Distance to the site's neighbours, change in volume per atom and substitution energy in point defects in crystals that contain silicon, computed values

Here you find calculated distance to the site's neighbours, change in volume per atom and substitution energy for 8 point defects in crystals that contain silicon. The method is SevenNet-l3i5, and the program is SevenNet.

| crystal | crystal structure | defect | mean distance to neighbours (Å) | change in volume (%) | substitution energy (eV) |
|---|---|---|---|---|---|
| Ta2Si | antifluorite | B-doped, cell of 24 atoms | 2.458 | -1.85 | -0.2 |
| Si4SnC5 | P3m1 | Ge-doped, cell of 40 atoms | 1.959 | -1.74 | -1.7 |
| BaSi2 | Pnma | Au-doped, cell of 48 atoms | 2.651 | 0.29 | -0.2 |
| Si3Ge3N8 | P31c | Al-doped, cell of 28 atoms | 1.864 | 0.53 | -1.3 |
| SrNbRu2Si2 | P4mm | Zr-doped, cell of 24 atoms | 2.876 | 0.70 | -0.7 |
| MnCo2Si | Heusler | In-doped, cell of 32 atoms | 2.582 | 2.11 | 1.8 |
| Si2GeN4 | P2_1/m | Se-doped, cell of 28 atoms | 2.366 | 2.44 | 3.6 |
| Ca3SiO5 | R3m | As-doped, cell of 27 atoms | 2.157 | 7.14 | 6.9 |

Compare the change in volume per atom and substitution energy columns. Mostly, where the change in volume per atom is larger, the substitution energy is higher too. Take Al-doped Si3Ge3N8 and B-doped Ta2Si. The change in volume per atom of Al-doped Si3Ge3N8 is larger (0.53 % vs. -1.85 %), but its substitution energy is lower (-1.3 eV vs. -0.2 eV). This goes against the trend. Ge-doped Si4SnC5 has the lowest substitution energy of all entries. As-doped Ca3SiO5 has the highest substitution energy. Defect energies here refer to the pure elements as the source and sink of atoms. The defects are neutral.